# Calculated maximum shift of a host atom and defect formation energy for point defects in crystals that contain silicon

We run PBEsol calculations in GPAW 26.7.0 on 14 point defects in crystals that contain silicon and collect their maximum shift of a host atom and defect formation energy in the table below.

```
crystal     crystal structure                                                                    defect  max. shift of a host atom (Å)  defect formation energy (eV)
MoSi2                  I4/mmm                                          C interstitial, cell of 28 atoms                          0.257                           4.3
Si3Ge                   P-4m2                               Si vacancy (next to 4 Si), cell of 63 atoms                          0.392                           3.5
SiGe5                    Imm2  Ge interstitial, +1% biaxial strain in the (001) plane, cell of 31 atoms                          0.183                           3.2
SiGeO4                P-42_1m                                       Ge-on-Si antisite, cell of 24 atoms                          0.083                           3.0
MoSiC2                  P-4m2                                              Mo vacancy, cell of 31 atoms                          0.157                           2.2
Si5C                     P3m1                                Si vacancy (site 5 of 5), cell of 23 atoms                          0.441                           2.1
HfSi2                    Cmcm                      Si vacancy (next to 4 Hf and 4 Si), cell of 29 atoms                          0.074                           1.7
SiGe2C                  P-4m2                                              Ge vacancy, cell of 31 atoms                          0.583                           1.5
Si3Ge2Sn                 Imm2                                Si vacancy (site 3 of 3), cell of 29 atoms                          1.778                           1.0
SiGe5Sn2                 P3m1                                          H interstitial, cell of 33 atoms                          0.471                           1.0
SiGe2                    Imma                                       Ge-on-Si antisite, cell of 30 atoms                          0.041                           0.0
Si4Ge5Sn                   Cm                         Si-on-Ge antisite (site 3 of 5), cell of 30 atoms                          0.043                           0.0
Ge2SiN4                spinel                                       Si-on-Ge antisite, cell of 28 atoms                          0.074                          −2.3
SiGe3Sn2N8                 Pm                         Si-on-Ge antisite (site 1 of 3), cell of 28 atoms                          0.191                          −2.5
```

Sorting by maximum shift of a host atom doesn't sort the crystals by defect formation energy in any clear way. Among these crystals, 4 contain tin. Their maximum shift of a host atom averages 0.621 Å, compared with 0.229 Å for the others. We treat all defects as neutral, and we take their energies for atoms exchanged with the pure elements.